Calculated surface energy and mean nearest-neighbour distance for films that contain calcium

The table lists surface energy and mean nearest-neighbour distance for 8 films that contain calcium, all calculated at the PET-OMAD-S level with UPET.

```json
[
  {"crystal": "Ca2Sn(001)", "crystal structure": "Pnma", "film": "9.6 Å", "surface energy (J/m²)": 0.95, "mean nearest-neighbour distance (Å)": 3.165},
  {"crystal": "CaRu4Sn6(001)", "crystal structure": "I-42m", "film": "9.8 Å", "surface energy (J/m²)": 1.49, "mean nearest-neighbour distance (Å)": 2.689},
  {"crystal": "CaMgSi(010)", "crystal structure": "Pnma", "film": "8.8 Å", "surface energy (J/m²)": 1.01, "mean nearest-neighbour distance (Å)": 2.765},
  {"crystal": "CaLaCu4Ge4(010)", "crystal structure": "C2/m", "film": "8.4 Å", "surface energy (J/m²)": 1.15, "mean nearest-neighbour distance (Å)": 2.519},
  {"crystal": "Ca2PbO4(010)", "crystal structure": "Pbam", "film": "14.9 Å", "surface energy (J/m²)": 1.08, "mean nearest-neighbour distance (Å)": 2.211},
  {"crystal": "CaGaAgSb2(11-20)", "crystal structure": "P3m1", "film": "6.8 Å", "surface energy (J/m²)": 0.48, "mean nearest-neighbour distance (Å)": 2.751},
  {"crystal": "CaCrO4(110)", "crystal structure": "I4_1/amd", "film": "7.8 Å", "surface energy (J/m²)": 0.46, "mean nearest-neighbour distance (Å)": 1.756},
  {"crystal": "Ca2GeSn(010)", "crystal structure": "Amm2", "film": "9.3 Å", "surface energy (J/m²)": 0.80, "mean nearest-neighbour distance (Å)": 2.864}
]
```

No clear relation between surface energy and mean nearest-neighbour distance shows up in this table. Between CaCrO4(110) (1.756 Å) and Ca2Sn(001) (3.165 Å) lies the whole spread of mean nearest-neighbour distance in this table.